## Calculated effective hole mass and minimum direct gap of crystals of space group P2_1/m

The table lists the effective hole mass and minimum direct gap of 9 crystals of space group P2_1/m, which we calculate with PBE+D3(BJ) in GPAW.

\begin{tabular}{lrr}
\hline
crystal & hole mass (mₑ) & minimum direct gap (eV) \\
\hline
V2O5 & 2.670 & 1.716 \\
CdBiClO2 & 2.239 & 3.059 \\
W2TeSe3 & 0.977 & 0.990 \\
Mo2Se3S & 0.929 & 1.103 \\
CdPbO2 & 0.845 & 0.881 \\
ZnSn2O3 & 0.831 & 0.854 \\
MgHgI4 & 0.712 & 1.672 \\
ZrHfS4 & 0.638 & 0.899 \\
GaIn3Se4 & 0.134 & 0.402 \\
\hline
\end{tabular}

The table shows a tendency for the minimum direct gap to increase with the effective hole mass. A comparison of W2TeSe3 and MgHgI4 runs against this tendency. W2TeSe3 has the larger effective hole mass of the two (0.977 mₑ against 0.712 mₑ), while its minimum direct gap (0.990 eV) is smaller than that of MgHgI4 (1.672 eV). The effective hole mass is largest for V2O5, at 2.670 mₑ, and smallest for GaIn3Se4, at 0.134 mₑ.